### Calculated substitution energy and distance to the site's neighbours of point defects in crystals that contain oxygen

Calculations with SevenNet-0 in SevenNet gave the substitution energy and distance to the site's neighbours of 15 point defects in crystals that contain oxygen. The table below shows the results.

```
crystal       crystal structure                                                                defect  substitution energy (eV)  mean distance to neighbours (Å)
LaLuTa2O8                    C2                                            Nb-doped, cell of 24 atoms                     0.980                             1.92
GaInO3                       Cm                                             F-doped, cell of 30 atoms                    −0.353                             2.05
BaTi2PbO6                  I4mm                                             N-doped, cell of 30 atoms                     4.351                             1.75
Mg2ZnO3                   P-3m1     N-doped, +3% biaxial strain in the (0001) plane, cell of 24 atoms                     4.425                             2.14
Ga2O3                      C2/m                                             F-doped, cell of 30 atoms                     0.469                             2.10
Sr3Ti2O7                 I4/mmm                                            La-doped, cell of 48 atoms                    −1.330                             2.74
YAgO2                  P6_3/mmc  Hg-doped, +1.2% biaxial strain in the (0001) plane, cell of 32 atoms                     0.000                             2.05
Cu4O3                  I4_1/amd                                            Cl-doped, cell of 28 atoms                     1.779                             2.12
Li5CuSO2                 P4/mmm                                            As-doped, cell of 36 atoms                     2.388                             2.69
YIO                           –                                     Cl-doped, sheet, cell of 24 atoms                     4.231                             2.56
Zn2SiO4                   I-42d                                            Sb-doped, cell of 28 atoms                     2.564                             2.25
Ba2LaTaCu2O8             P4/mmm                                             F-doped, cell of 28 atoms                    −0.870                             2.12
TaNb3O8                    Cmmm                                             N-doped, cell of 24 atoms                     2.224                             1.99
MgZn6CdO8                    Cm                                             P-doped, cell of 32 atoms                     3.866                             2.37
TaNO                     P2_1/c                                             P-doped, cell of 24 atoms                     6.681                             2.41
```

P-doped TaNO has the highest substitution energy in the table (6.681 eV). The lowest belongs to La-doped Sr3Ti2O7 (−1.330 eV). No clear link between the substitution energy and the distance to the site's neighbours appears in these data.

Each defect is neutral. Its energy is given for atoms exchanged with the pure elements.